### Crystals that contain magnesium, computed transverse speed of sound, elastic constant C12 and Young's modulus

This table covers 9 crystals that contain magnesium. The columns give transverse speed of sound, elastic constant C12 and Young's modulus, calculated with PET-OMat-S in UPET 0.3.1.

| crystal | structure | transverse speed of sound (km/s) | C12 (GPa) | Young's modulus (GPa) |
|---|---|---|---|---|
| MgWN2 | P6_3/mmc | 4.401 | 178.13 | 461.8 |
| Mg2TeSe | P-6m2 | 2.295 | 36.45 | 61.0 |
| Mg3ZnSe3S | R3m | 2.367 | 38.09 | 50.1 |
| MgCd5Se4S2 | P3m1 | 1.835 | 38.61 | 43.1 |
| Mg4TiSiO8 | P3m1 | 3.962 | 75.63 | 129.2 |
| Mg3AlSi8 | R-3m | 3.948 | 42.49 | 91.7 |
| Mg7Te5Se2 | R3m | 1.859 | 28.41 | 33.1 |
| Mg2ScSe3F | P-6m2 | 2.877 | 65.70 | 93.9 |
| MgTiO3 | R-3 | 4.693 | 130.63 | 212.8 |

Crystals with a higher elastic constant C12 mostly have a higher Young's modulus as well. MgCd5Se4S2 and Mg2TeSe break the trend. The elastic constant C12 is higher for MgCd5Se4S2 (38.61 GPa) than for Mg2TeSe (36.45 GPa). The Young's modulus is lower for MgCd5Se4S2 (43.1 GPa) than for Mg2TeSe (61.0 GPa).